This table lists 8 cadmium-doped crystals. For each one it gives the change in volume per atom, maximum gap near the Fermi level and substitution energy. All values were calculated with r2SCAN in the unnamed code.

| crystal | crystal structure | defect | change in volume (%) | max. gap near the Fermi level (eV) | substitution energy (eV) |
|---|---|---|---|---|---|
| ScGaCu2O4 | P-3m1 | Cd-doped, cell of 32 atoms | 3.66 | 1.586 | 2.43 |
| Ga3InP4 | Amm2 | Cd-doped, cell of 32 atoms | -0.27 | 1.324 | 1.20 |
| MgSe | zinc blende | Cd-doped, cell of 54 atoms | 0.34 | 3.182 | 1.42 |
| CaF2 | fluorite | Cd-doped, cell of 48 atoms | -0.16 | 7.004 | 5.27 |
| NaLiAg2Cl4 | Pmm2 | Cd-doped, cell of 32 atoms | 2.75 | 1.800 | 3.18 |
| Mg2InAgTe4 | I-42m | Cd-doped, cell of 40 atoms | -0.15 | 1.622 | 0.92 |
| Y3In2N5 | R-3m | Cd-doped, cell of 30 atoms | 0.49 | 1.961 | 1.82 |
| CuInS2 | P-4m2 | Cd-doped, cell of 32 atoms | -0.03 | 0.477 | 0.35 |

Now compare the substitution energy with the maximum gap near the Fermi level. A higher substitution energy mostly comes with a larger maximum gap near the Fermi level. But look at Cd-doped ScGaCu2O4 and Cd-doped MgSe. Cd-doped ScGaCu2O4 has the higher substitution energy, 2.43 eV against 1.42 eV. Yet its maximum gap near the Fermi level is smaller: 1.586 eV against 3.182 eV. Split the table. The 4 crystals that contain indium have a mean maximum gap near the Fermi level of 1.346 eV. The others have 3.393 eV. These are neutral defects. Any atom added or removed comes from or goes to the pure element.